Project table of crystals that contain gallium with density and maximum zone-centre phonon frequency without LO shift

For this entry we calculated the density and maximum zone-centre phonon frequency without LO shift of 8 crystals that contain gallium, using MACE-MPA-0 as implemented in MACE 0.3.16. The mean atomic mass is not a calculated result. It follows directly from the formula.

| crystal | mean atomic mass (u) | density (g/cm³) | max. phonon at Γ, no LO shift (cm⁻¹) |
|---|---|---|---|
| GaInCu2Pd2 (P-6m2) | 87 | 9.55 | 235.4 |
| BaMgGa4 (Pmmm) | 73 | 4.87 | 244.2 |
| YGa7P8 (P3m1) | 52 | 3.88 | 361.5 |
| Ga4InN5 (R-3m) | 46 | 7.45 | 572.1 |
| Ti4Al3Ga (Pmmm) | 43 | 4.44 | 310.4 |
| GaInBN3 (Cm) | 40 | 6.21 | 961.8 |
| ScGa2InO6 (Cm) | 40 | 5.28 | 681.3 |
| Al2GaBN4 (Cm) | 24 | 4.05 | 879.9 |

Where the mean atomic mass is higher, the maximum zone-centre phonon frequency without LO shift is usually lower. For YGa7P8 and Ti4Al3Ga the rule breaks down. The mean atomic mass is 52 u for YGa7P8 and 43 u for Ti4Al3Ga, while the maximum zone-centre phonon frequency without LO shift is 361.5 cm⁻¹ for YGa7P8 and 310.4 cm⁻¹ for Ti4Al3Ga, so the maximum zone-centre phonon frequency without LO shift of YGa7P8 is higher. No crystal in the table has a maximum zone-centre phonon frequency without LO shift above that of GaInBN3 (961.8 cm⁻¹) or below that of GaInCu2Pd2 (235.4 cm⁻¹).